**Surface energy, minimum direct gap and electron affinity of films that contain cadmium**

For 9 films that contain cadmium, the table gives the surface energy, minimum direct gap and electron affinity. These values come from calculations with PBE, carried out in GPAW.

```
crystal,crystal structure,film,surface energy (J/m²),minimum direct gap (eV),electron affinity (eV)
ZnCdHgTe3(010),Imm2,9.2 Å,0.176,1.095,4.041
Cd6Te5Se(10-10),P31m,13.9 Å,0.178,1.216,4.191
MgCd2Te3(11-20),P3m1,4.6 Å,0.198,2.217,3.362
CdHg2S3(11-20),P3m1,8.5 Å,0.222,1.019,4.737
CdSe(110),zinc blende,11.0 Å,0.275,1.194,4.489
ZnCdSe2(11-20),R3m,6.3 Å,0.287,1.628,4.056
CdSnO3(100),C2/m,11.6 Å,0.740,0.892,6.078
CaCd2P2(11-20),P-3m1,6.5 Å,0.748,0.465,4.035
Mg3CdO4(010),C2/m,4.6 Å,1.829,0.154,4.077
```

The surface energy spans from 0.176 J/m² for ZnCdHgTe3(010) up to 1.829 J/m² for Mg3CdO4(010). The minimum direct gap and the surface energy tend to run against each other. Where the minimum direct gap is larger, the surface energy is mostly lower. ZnCdSe2(11-20) does not fit this tendency: its minimum direct gap is larger than that of ZnCdHgTe3(010) (1.628 eV against 1.095 eV), yet its surface energy is higher (0.287 J/m² against 0.176 J/m²). If we separate out the 3 crystals that contain tellurium, their mean surface energy is 0.184 J/m², against 0.683 J/m² for the rest.